### Maximum shift of a host atom, defect formation energy, maximum gap near the Fermi level and outward shift of the neighbours of point defects in crystals that contain aluminium

The maximum shift of a host atom, defect formation energy, maximum gap near the Fermi level and outward shift of the neighbours listed here for 7 point defects in crystals that contain aluminium are calculated values. We obtained them with PBEsol in VASP 6.6.1.

```
crystal    crystal structure                                             defect  max. shift of a host atom (Å)  defect formation energy (eV)  max. gap near the Fermi level (eV)  mean outward shift of neighbours (Å)
Al5GaP6                 P31m  Ga-on-Al antisite (site 1 of 2), cell of 36 atoms                           0.01                           0.4                                1.60                                   0.0
GaAlN2                  R-3m                Ga-on-Al antisite, cell of 32 atoms                           0.03                           2.5                                1.66                                   0.0
Al2GaInP4                 Pm                 P-on-Ga antisite, cell of 32 atoms                           0.09                           2.4                                0.49                                   0.0
Al2S3                   R-3c                       Al vacancy, cell of 29 atoms                           0.17                           3.3                                2.11                                   0.0
MgAlInO4                 R3m                In-on-Al antisite, cell of 28 atoms                           0.20                           4.3                                2.43                                   0.2
GaAlP2                    Cm         Ga vacancy (site 2 of 2), cell of 31 atoms                           0.21                           4.6                                1.25                                  −0.2
ScAl2N3                 P3m1   N-on-Al antisite (site 2 of 2), cell of 24 atoms                           0.31                           8.7                                0.44                                   0.0
```

As a rule, the maximum shift of a host atom is larger where the defect formation energy is higher. This is a tendency, not a strict law. The Ga-on-Al antisite in GaAlN2 and the P-on-Ga antisite in Al2GaInP4 are an example where the tendency fails: the defect formation energy of the Ga-on-Al antisite in GaAlN2 is higher (2.5 eV against 2.4 eV), and still its maximum shift of a host atom, 0.03 Å, is smaller than the 0.09 Å found for the P-on-Ga antisite in Al2GaInP4. The maximum shift of a host atom ranges from 0.01 Å for the Ga-on-Al antisite in Al5GaP6 to 0.31 Å for the N-on-Al antisite in ScAl2N3.

Only neutral defects are included, and the energies assume atoms are exchanged with the pure elements.